In this exercise we look at 9 films that contain gold. For each one, the work function and density of states near the Fermi level were calculated with PBE+D3(BJ), using GPAW 26.7.0. All crystal structures were first relaxed with PBEsol, and the calculations were then done on those structures.

<table>
<tr><th>crystal</th><th>crystal structure</th><th>film</th><th>work function (eV)</th><th>DOS within 0.2 eV of the Fermi level (states/eV per atom)</th></tr>
<tr><td>Sr4AuHgC2(001)</td><td>–</td><td>10 Å, Hg at the surface</td><td>2.826</td><td>1.08</td></tr>
<tr><td>Sr2AuC(001)</td><td>–</td><td>10 Å, Au at the surface</td><td>2.865</td><td>0.98</td></tr>
<tr><td>Cu2AuSn(001)</td><td>Cmcm</td><td>4.4 Å</td><td>4.259</td><td>0.49</td></tr>
<tr><td>Cu3AuSn4(10-10)</td><td>P-3m1</td><td>10.8 Å</td><td>4.219</td><td>0.46</td></tr>
<tr><td>In2Au(111)</td><td>antifluorite</td><td>7.5 Å</td><td>3.937</td><td>0.43</td></tr>
<tr><td>InAu3(100)</td><td>Pmmn</td><td>9.4 Å</td><td>4.697</td><td>0.41</td></tr>
<tr><td>InAuSn(0001)</td><td>R-3m</td><td>15.3 Å</td><td>4.056</td><td>0.41</td></tr>
<tr><td>Cu2Au(001)</td><td>–</td><td>11 Å, Au at the surface</td><td>5.012</td><td>0.30</td></tr>
<tr><td>AgAu2(010)</td><td>Immm</td><td>6.1 Å</td><td>4.738</td><td>0.28</td></tr>
</table>

Here the two properties run against each other: where the work function is larger, the density of states near the Fermi level is usually lower. A departure from this is found for Cu2AuSn(001) and In2Au(111). Although the work function of Cu2AuSn(001) is larger (4.259 eV versus 3.937 eV), its density of states near the Fermi level is higher (0.49 states/eV per atom versus 0.43 states/eV per atom).